Listed here are 11 crystals of space group P3m1 with their elastic constant C33 and mean nearest-neighbour distance, calculated with LDA in SIESTA.

| crystal | C33 (GPa) | mean nearest-neighbour distance (Å) |
|---|---|---|
| MgZnO2 | 150 | 1.9545 |
| Re2SeS3 | 78 | 2.4074 |
| ZrSeS | 55 | 2.5790 |
| Hg2TeS | 88 | 2.5889 |
| Ga2InSb3 | 95 | 2.6597 |
| ZnCdHgTe3 | 93 | 2.6806 |
| MgHg2AsP | 104 | 2.6831 |
| HfTeSe | 57 | 2.7077 |
| InAgAu3 | 204 | 2.7123 |
| ZrTeSe | 55 | 2.7362 |
| CdGeSe | 92 | 2.7630 |

No clear relation between the mean nearest-neighbour distance and the elastic constant C33 is apparent in these data. InAgAu3 and ZrTeSe are close in mean nearest-neighbour distance (2.7123 Å, 2.7362 Å) but not in elastic constant C33 (204 GPa, 55 GPa). The mean nearest-neighbour distance is largest for CdGeSe and smallest for MgZnO2.